# Computed volume per atom and formation energy for a set of crystals that contain antimony

The table below gives the volume per atom and formation energy of 10 crystals that contain antimony, as calculated with r2SCAN in GPAW. Unlike the other columns, the mean atomic mass requires no calculation, being fixed by the formula.

```
crystal                mean atomic mass (u)  volume per atom (Å³)  formation energy (eV/atom)
NaSbS2 (C2/c)                          52.2                  24.3                       −0.83
Li2BiSbS4 (P4/mmm)                     59.1                  20.8                       −0.76
Mg3Sb2 (P-3m1)                         63.3                  26.1                       −0.50
MgCuSb (half-Heusler)                  69.9                  19.7                       −0.34
Cs3SbBr6 (Fm-3m)                      100.0                  46.8                       −1.60
Ga3InSb4 (P3m1)                       101.4                  30.2                       −0.22
GaInSb2 (P-4m2)                       107.0                  31.7                       −0.23
In3Ag3SnSb (Pm)                       113.6                  23.8                        0.05
Cd3Sb2 (Pn-3m)                        116.2                  30.7                        0.06
In2AuSn2Sb (R3m)                      131.0                  27.6                       −0.03
```

A tendency is apparent: the formation energy is mostly higher in those crystals where the mean atomic mass is higher. The tendency does not hold for Cs3SbBr6 and Li2BiSbS4. With a mean atomic mass of 100.0 u, Cs3SbBr6 lies above Li2BiSbS4 at 59.1 u, yet the formation energy of Cs3SbBr6 is lower, with −1.60 eV/atom against −0.76 eV/atom.